**Project table of films that contain barium with minimum direct gap and ionisation energy**

This table holds the minimum direct gap and ionisation energy for 14 films that contain barium. None of it is measured: the numbers were computed with HSE06@PBE, using GPAW. Before these calculations, all structures had been relaxed with PBEsol.

| crystal | crystal structure | film | minimum direct gap (eV) | ionisation energy (eV) |
|---|---|---|---|---|
| BaCl2(001) | Pnma | 9.4 Å | 6.570 | 7.83 |
| BaSrCl4(101) | P4/mmm | 8.2 Å | 6.507 | 8.06 |
| BaSeO3(010) | P2_1/m | 5.6 Å | 5.822 | 7.27 |
| BaSrI2F2(010) | P2_1/m | 9.1 Å | 5.179 | 6.64 |
| BaLaHfBiO6(001) | – | 9 Å, Bi at the surface | 4.333 | 6.35 |
| Ba2SnO4(001) | I4/mmm | 13.3 Å | 4.023 | 5.01 |
| BaSrO4(100) | Pmn2_1 | 5.1 Å | 3.869 | 4.71 |
| Ba2LaTaO6(010) | C2/m | 9.1 Å | 3.593 | 6.17 |
| BaO(001) | rock salt | 16.8 Å | 3.435 | 4.26 |
| BaSe(001) | rock salt | 6.6 Å | 2.970 | 4.78 |
| BaZrS3(001) | Pnma | 6.9 Å | 2.806 | 6.63 |
| BaPCl(010) | Cc | 4.7 Å | 2.030 | 4.20 |
| BaP2C(10-10) | R-3m | 4.5 Å | 1.956 | 4.68 |
| Ba2CdAs2(100) | Cmc2_1 | 6.8 Å | 1.337 | 3.82 |

The ionisation energy ranges from 3.82 eV for Ba2CdAs2(100) up to 8.06 eV for BaSrCl4(101). If you sort by minimum direct gap, you will see the ionisation energy climb along with it for most of the crystals, though not for every one. For BaSrO4(100) and BaZrS3(001) the rule breaks down. The minimum direct gap is 3.869 eV for BaSrO4(100) and 2.806 eV for BaZrS3(001), while the ionisation energy is 4.71 eV for BaSrO4(100) and 6.63 eV for BaZrS3(001), so the ionisation energy of BaSrO4(100) is lower.